Calculations with r2SCAN in VASP 6.6.1 gave the band gap and volume per atom of the 19 crystals that contain sulfur listed here.

| crystal | band gap (eV) | volume per atom (Å³) |
|---|---|---|
| ZnPbTeS (R3m) | 1.051 | 30.827 |
| ZrSi4Sn3S2O14 (Pm) | 1.901 | 12.725 |
| CsHgMoS4 (F-43m) | 0.000 | 48.799 |
| CdCu2GeS4 (P1) | 0.593 | 19.833 |
| MgAl4CdS8 (F-43m) | 2.981 | 19.142 |
| Cd6Te3Se2S (Cm) | 0.941 | 31.301 |
| Sc2GaInS6 (R3) | 2.030 | 20.867 |
| Zn3TeS2 (I-4m2) | 1.670 | 22.327 |
| In2SeS2 (Imm2) | 0.662 | 27.758 |
| InCdS2Cl (P2/m) | 1.084 | 24.270 |
| Ta2CuAgS6 (Cmmm) | 0.000 | 19.821 |
| ZnPbS2 (R3m) | 1.214 | 24.125 |
| NiHS2 (Cmcm) | 0.000 | 13.989 |
| AlCuSeS (Cc) | 1.904 | 19.886 |
| Zn2Cd4Se3S3 (P3m1) | 1.229 | 25.139 |
| MgCd2S3 (Imm2) | 2.239 | 24.428 |
| Lu2CdS4 (spinel) | 1.568 | 24.262 |
| GeSnSeS3 (Ima2) | 0.382 | 22.615 |
| CuAgS (Pnma) | 0.687 | 17.775 |

At 48.799 Å³, CsHgMoS4 showed the largest volume per atom of the table. ZrSi4Sn3S2O14 showed the smallest volume per atom, at 12.725 Å³. No clear relation between volume per atom and band gap was seen in this table. Ta2CuAgS6 and AlCuSeS had nearly the same volume per atom (19.821 Å³ and 19.886 Å³), but their band gap differed clearly (0.000 eV against 1.904 eV).